For 11 crystals that contain scandium, volume per atom and band gap were calculated with BLYP in SIESTA 5.4.2, and the table gives the results. The mean atomic mass is not a calculated result but follows from the formula.

```
crystal            volume per atom (Å³)  mean atomic mass (u)  band gap (eV)
LiScO2 (I4_1/amd)                10.777                 20.97           3.92
ScF3 (ReO3 type)                 16.992                 25.49           6.00
Sc4AlN5 (R-3m)                   11.259                 27.68           0.33
ScN (zinc blende)                15.055                 29.48           2.50
Sc4AlInN6 (C2/m)                 11.718                 33.81           1.04
Sc3BiO6 (R3)                     13.466                 43.98           3.05
YSc2P3 (P4/mmm)                  21.180                 45.29           0.00
Sc3InB (Pm-3m)                   21.306                 52.10           0.00
ScReC2 (P6_3/mmc)                11.226                 63.80           0.00
Sc3PbB (Pm-3m)                   21.316                 70.58           0.00
La3Sc (Imm2)                     36.092                115.42           0.00
```

As a rule, though not in every case, the crystals with a higher mean atomic mass have a smaller band gap. The tendency fails for Sc3BiO6 and Sc4AlN5: mean atomic mass 43.98 u against 27.68 u, band gap 3.05 eV against 0.33 eV. The crystal with the higher mean atomic mass, Sc3BiO6, has the larger band gap. The band gaps from BLYP usually fall short of measured ones. Densities from BLYP are usually slightly too low, because its volumes are slightly larger than measured.